## Calculated Young's modulus and Debye temperature of crystals that contain indium

For 14 crystals that contain indium, Young's modulus and Debye temperature were computed with SevenNet 0.13.0 at the SevenNet-0+D3(BJ) level and are collected below.

```
crystal      structure  Young's modulus (GPa)  elastic Debye temperature (K)
AlGa3In2P6        P3m1                  71.16                            303
Y2InCu3O6         C2/m                  51.32                            251
AlGaIn2O6        P-6m2                 188.34                            504
AlGaIn2S6        P-6m2                  50.92                            257
InCdAsTe           R3m                  31.20                            150
YGa2InO6         P-3m1                 167.92                            471
Sc3InO6             Pc                 197.49                            575
AlGaIn2Sb4         R3m                  34.33                            163
AlGaIn2Se6       P-6m2                  20.45                            133
YScInN3           Cmcm                 224.77                            529
In4Te3S3            P1                  19.44                            126
In4Si3GeO14       R-3m                 225.76                            567
In5Sb4As          Imm2                  32.30                            151
AlInCu2O4         P2/m                 112.13                            390
```

A higher Young's modulus mostly goes with a higher Debye temperature, though not in every case. This does not hold for Y2InCu3O6 and AlGaIn2S6: Y2InCu3O6 has the higher Young's modulus (51.32 GPa against 50.92 GPa), but its Debye temperature is lower (251 K against 257 K). The highest Debye temperature in the table belongs to Sc3InO6 (575 K), the lowest to In4Te3S3 (126 K). Replacing one element by its heavier group neighbour lowers Debye temperature each time: AlGaIn2O6 504 K, AlGaIn2S6 257 K, AlGaIn2Se6 133 K. The 6 crystals that contain oxygen have a mean Debye temperature of 460 K, the others 226 K.